**Mean nearest-neighbour distance and minimum direct gap: results for crystals that contain boron**

Below are 8 crystals that contain boron with their mean nearest-neighbour distance and minimum direct gap. We computed them with PBE+D3(BJ), using Quantum ESPRESSO 7.5.

```
crystal	structure	mean nearest-neighbour distance (Å)	minimum direct gap (eV)
AlBN2	P3m1	1.66	1.62
GaB3P2N2	Imm2	1.70	1.71
AlB5P6	P-6m2	1.94	0.72
AlB5As6	P-62m	1.99	0.47
MgB2H8	P-3m1	1.27	4.73
InB3P2N2	Imm2	1.71	0.68
AlGa3B4P4N4	P-6m2	1.83	0.46
AlB5P6	P-62m	1.89	0.47
```

In most cases, the crystal with the larger minimum direct gap has the smaller mean nearest-neighbour distance. Not all crystals follow this. AlB5P6 (P-6m2) has a larger minimum direct gap than AlGa3B4P4N4, 0.72 eV against 0.46 eV. Its mean nearest-neighbour distance, 1.94 Å, is still larger than the 1.83 Å of AlGa3B4P4N4.